### Minimum optical phonon frequency and Young's modulus of crystals of space group Pmmm

The table below lists the minimum optical phonon frequency and Young's modulus of 11 crystals of space group Pmmm, which I calculated with PET-MAD-S 1.6 in UPET. Mean atomic masses are taken from the formulas, not from the calculations.

| crystal | mean atomic mass (u) | min. optical phonon at Γ (cm⁻¹) | Young's modulus (GPa) |
|---|---|---|---|
| TaNbW2 | 160 | 126.6 | 191 |
| CdHg2SnSe4 | 119 | -49.2 | 60 |
| CsSnI2Cl | 108 | -82.5 | 20 |
| Zn2PdPt | 108 | 98.1 | 150 |
| HfTaSi2 | 104 | -123.7 | 143 |
| TiTa5C6 | 85 | 76.1 | 381 |
| Ta5AlC6 | 84 | 88.3 | 429 |
| CsCdIF2 | 82 | 25.4 | 37 |
| Sn2INF4 | 57 | -312.6 | 66 |
| TiNbV2Si4 | 44 | 56.5 | 168 |
| MgAl3B8 | 16 | 230.8 | 305 |

I find the highest Young's modulus for Ta5AlC6, 429 GPa, and the lowest Young's modulus for CsSnI2Cl, 20 GPa. Crystals with a higher Young's modulus tend to have a higher minimum optical phonon frequency as well, though not in every case. Not every crystal fits. Compared with CsCdIF2, HfTaSi2 has a higher Young's modulus (143 GPa versus 37 GPa) but a lower minimum optical phonon frequency (-123.7 cm⁻¹ versus 25.4 cm⁻¹). TiTa5C6 and TaNbW2 do not follow the tendency either. With 381 GPa against 191 GPa, TiTa5C6 has the higher Young's modulus, but its minimum optical phonon frequency is lower, at 76.1 cm⁻¹ compared with 126.6 cm⁻¹ for TaNbW2. A negative value in this phonon table stands for an imaginary frequency. Where one appears, I take it to mean that the structure is not stable as given.